The table lists the formation energy, density and maximum atomic spin moment of 10 crystals that contain iron, all calculated with r2SCAN in the unnamed code.

```
crystal         structure  formation energy (eV/atom)  density (g/cm³)  max. spin moment of an atom (μB)
BaSr2Fe3O9          P-3m1                       -2.25             5.97                               3.4
Ba2SrFe3O9          P-3m1                       -2.22             6.27                               3.4
Li4MnFe3As4O16         Pm                       -1.70             4.26                               4.2
FeTeO4F              C2/c                       -1.30             4.51                               4.0
CsFeBr4            P4/mmm                       -1.21             3.89                               3.8
Fe2CoSi             F-43m                       -0.32             7.66                               2.8
Fe2Co3Pt3            Fmmm                       -0.22            13.83                               3.3
FePd4Pt3           I4/mmm                       -0.13            14.95                               3.6
Fe6Ge2C             P-62m                        0.08             8.17                               2.5
Fe7Ru               Fm-3m                        0.14             8.12                               3.0
```

Looking at density, the range runs from 3.89 g/cm³ for CsFeBr4 up to 14.95 g/cm³ for FePd4Pt3. On the whole, the crystals with a higher density are also the ones with a higher formation energy.

The trend fails for BaSr2Fe3O9 and CsFeBr4. BaSr2Fe3O9 leads in density, 5.97 g/cm³ to 3.89 g/cm³, and yet its formation energy of -2.25 eV/atom is lower than the -1.21 eV/atom of CsFeBr4. Averaged over the 4 crystals that contain oxygen, the density is 5.25 g/cm³, against 9.44 g/cm³ for the rest.